## Change in volume per atom and distance to the site's neighbours across point defects in crystals that contain phosphorus

Here we have 8 point defects in crystals that contain phosphorus, and for each one the table lists the change in volume per atom and distance to the site's neighbours, all calculated with PBEsol in VASP.

| crystal | crystal structure | defect | change in volume (%) | mean distance to neighbours (Å) |
|---|---|---|---|---|
| ZrOsP | P-62m | As-doped, cell of 27 atoms | 1.0 | 2.5994 |
| B6AsP5 | Cm | 10% Si | 0.6 | 2.0144 |
| Ba2Cu2SbP | P-6m2 | Te-doped, cell of 24 atoms | -0.1 | 2.5440 |
| SrZnPF | P4/nmm | Ge-doped, cell of 32 atoms | 0.9 | 2.5323 |
| ScPO4 | I4_1/amd | As-doped, cell of 36 atoms | 1.9 | 1.6917 |
| InBP2 | R3m | Ti-doped, cell of 28 atoms | -6.6 | 2.3395 |
| LaFe4P12 | Im-3 | 25% Ru | 2.8 | 2.3295 |
| GaInSbP | Pmm2 | 25% Ge | -3.4 | 2.5302 |

Of all the crystals here, LaFe4P12 with 25% Ru gives the largest change in volume per atom, 2.8 %, and Ti-doped InBP2 the smallest change in volume per atom, -6.6 %. Knowing the change in volume per atom of one of these crystals wouldn't let us guess its distance to the site's neighbours with any confidence.